Calculations with PBE+D3(BJ) in VASP 6.6.1 gave the volume per atom and density shown here. The table contains 19 crystals that contain tungsten. No calculation was needed for the mean atomic mass. The formula determines it.

```
crystal	volume per atom (Å³)	mean atomic mass (u)	density (g/cm³)
WS2 (P1)	17.38	83	7.9
WSe2 (R-3m)	19.53	114	9.7
WSe2 (CdI2 type)	20.68	114	9.1
WSe2 (R3m)	20.10	114	9.4
AuW (zinc blende)	23.95	190	13.2
WGe (rock salt)	16.71	128	12.7
WC (Cm)	10.36	98	15.7
WF (R3m)	14.45	101	11.7
WCl6 (R-3)	25.83	57	3.6
WSi2 (I4/mmm)	13.26	80	10.0
WC (WC type)	10.36	98	15.7
WC (Cmmm)	11.41	98	14.3
WS2 (R3m)	17.41	83	7.9
WS2 (Pmc2_1)	18.02	83	7.6
WBrCl3O (P1)	24.48	64	4.4
WS2 (P-3m1)	20.30	83	6.8
NiPdIrWMo (P3m1)	14.24	127	14.9
WTe2 (P6_3/mmc)	24.25	146	10.0
NiPdIrWMo (Cm)	14.29	127	14.8
```

For the 3 crystals that contain carbon, the volume per atom averages 10.71 Å³. For all others it averages 19.05 Å³. A higher density tends to go with a smaller volume per atom. The rule does not hold for every pair.

AuW and WS2 (P1) go against this tendency. AuW has the higher density of the two (13.2 g/cm³ against 7.9 g/cm³). Yet its volume per atom is larger (23.95 Å³ against 17.38 Å³). A larger volume per atom would lower the density of AuW. Heavier atoms raise it again. The mean atomic mass is 190 u for AuW and 83 u for WS2 (P1). The mass wins, and AuW is the denser of the two. Another exception is the pair of WTe2 and WS2 (Pmc2_1). WTe2 has the higher density, with 10.0 g/cm³ against 7.6 g/cm³. Yet the volume per atom of WTe2 is larger, with 24.25 Å³ against 18.02 Å³. WTe2 is denser than WS2 (Pmc2_1). Its volume per atom is larger. Its atoms weigh 146 u on average, those of WS2 (Pmc2_1) only 83 u. That difference in mass explains the density fully.